This data set lists the magnetocrystalline anisotropy energy and density of 12 crystals that contain nickel. All values were calculated with PBEsol in GPAW 26.7.0.

| crystal | structure | magnetic anisotropy, positive for an easy axis (meV/atom) | density (g/cm³) |
|---|---|---|---|
| Co2NiIr | P4/mmm | -0.1417 | 13.3 |
| Ni3Pt | Cu3Au type | 0.0000 | 13.2 |
| FeCoNiPt | Pmmm | 0.5581 | 12.8 |
| Co2NiRh | Pmm2 | -0.0126 | 10.1 |
| FeNi2Pd | P4/mmm | 0.0205 | 9.8 |
| MnNi6Sn | P4/mmm | 0.0228 | 9.4 |
| CoNi2 | CdI2 type | 0.1005 | 9.3 |
| CoNi | P4/mmm | 0.0772 | 9.3 |
| CrNi5 | Cmmm | 0.0121 | 9.1 |
| MnNi3 | Cu3Au type | 0.0000 | 8.9 |
| Fe2CoNi | I4/mmm | 0.0602 | 8.7 |
| CrNiGe | P6_3/mmc | 0.0110 | 8.4 |

Across these entries, magnetocrystalline anisotropy energy does not follow density in any obvious way. At 0.5581 meV/atom, the magnetocrystalline anisotropy energy of FeCoNiPt is the highest in the table, whereas that of Co2NiIr, at -0.1417 meV/atom, is the lowest. The mean magnetocrystalline anisotropy energy is 0.2129 meV/atom for the 3 crystals that contain iron and 0.0077 meV/atom for those that do not.